The table below lists the ionisation energy and minimum direct gap of 9 films with (010) faces, all calculated with r2SCAN in GPAW.

\begin{tabular}{lrrrr}
\hline
crystal & crystal structure & film & ionisation energy (eV) & minimum direct gap (eV) \\
\hline
Na3BiO4(010) & P2/c & 13.4 Å & 4.99 & 1.540 \\
AlIn2As3(010) & Imm2 & 18.9 Å & 5.19 & 1.144 \\
SiSn(010) & Imm2 & 3.7 Å, H-capped & 5.13 & 1.904 \\
CuAgS(010) & Cmcm & 10.1 Å & 4.95 & 1.095 \\
CsCN(010) & Amm2 & 8.6 Å & 5.96 & 5.391 \\
CaH2(010) & Pnma & 8.9 Å & 4.69 & 3.956 \\
Al2InSb3(010) & Imm2 & 6.7 Å & 5.00 & 0.850 \\
Ge2SiN4(010) & P2\_1/m & 7.6 Å & 6.08 & 1.329 \\
LuScAlN3(010) & Imm2 & 4.5 Å & 3.45 & 1.482 \\
\hline
\end{tabular}

No clear trend links the ionisation energy to the minimum direct gap among the entries listed. Among the entries, 3 crystals contain aluminium. Their ionisation energy averages 4.55 eV, while the others average 5.30 eV. The ionisation energy ranges from 3.45 eV for LuScAlN3(010) to 6.08 eV for Ge2SiN4(010).